# A table of formation energy and density of states near the Fermi level for crystals of space group Pm-3m that contain nitrogen

Listed in the table are the formation energy and density of states near the Fermi level of 6 crystals of space group Pm-3m that contain nitrogen, computed with PBEsol using the CP2K 2026.2 code.

| crystal | formation energy (eV/atom) | DOS within 0.2 eV of the Fermi level (states/eV per atom) |
|---|---|---|
| Cr3GaN | -0.364 | 0.963 |
| La3ScN | -0.515 | 1.016 |
| Mn3GaN | -0.428 | 0.677 |
| La3InN | -0.920 | 0.474 |
| GaW3N | -0.001 | 0.471 |
| La3AlN | -0.786 | 0.482 |

At one end of the range is GaW3N, whose formation energy is highest in the table at -0.001 eV/atom, and at the other end is La3InN, whose formation energy is lowest, at -0.920 eV/atom. There is no obvious tendency connecting formation energy and density of states near the Fermi level in this table, so one cannot be used to guess the other.